Crystals that contain europium: volume per atom and density

For 14 crystals that contain europium, volume per atom and density were computed with MACE-MPA-0, using MACE 0.3.16, and are collected below. The mean atomic mass is not a calculated result but follows directly from the formula.

| crystal | structure | volume per atom (Å³) | mean atomic mass (u) | density (g/cm³) |
|---|---|---|---|---|
| Eu2CdHg | Heusler | 30.6 | 154 | 8.377 |
| EuLuCdHg | I-4m2 | 27.1 | 160 | 9.820 |
| KEuAl2Au2 | Cm | 24.6 | 106 | 7.196 |
| EuZnSe2 | R-3m | 24.0 | 94 | 6.482 |
| EuAl2Si2 | P-3m1 | 21.4 | 52 | 4.072 |
| EuO | R3m | 20.7 | 84 | 6.753 |
| EuGa3Pt | I4mm | 20.4 | 111 | 9.052 |
| EuAl3Pt | I4mm | 20.2 | 86 | 7.054 |
| EuAl2GaPt | I4mm | 20.0 | 94 | 7.802 |
| CaEuMn4P4 | P2/m | 17.0 | 54 | 5.221 |
| EuNb2O6 | P4/mmm | 14.3 | 48 | 5.612 |
| KEuHfWO6 | F-43m | 13.7 | 65 | 7.880 |
| BaEuHfTiO6 | F-43m | 13.6 | 61 | 7.480 |
| Eu2CuO4 | I4/mmm | 13.4 | 62 | 7.632 |

Set side by side, mean atomic mass and volume per atom mostly move in the same direction, a higher mean atomic mass going with a larger volume per atom. Compared with EuAl2Si2, EuAl2GaPt has a higher mean atomic mass, 94 u against 52 u, and nevertheless a smaller volume per atom, 20.0 Å³ against 21.4 Å³. Among the 5 crystals that contain oxygen, the mean volume per atom comes to 15.1 Å³, while the others have a mean of 22.8 Å³. Range of volume per atom: from 13.4 Å³ for Eu2CuO4 up to 30.6 Å³ for Eu2CdHg.

Caveat: calculations of this kind say nothing about whether each of these crystals can be made. Some exist only on paper.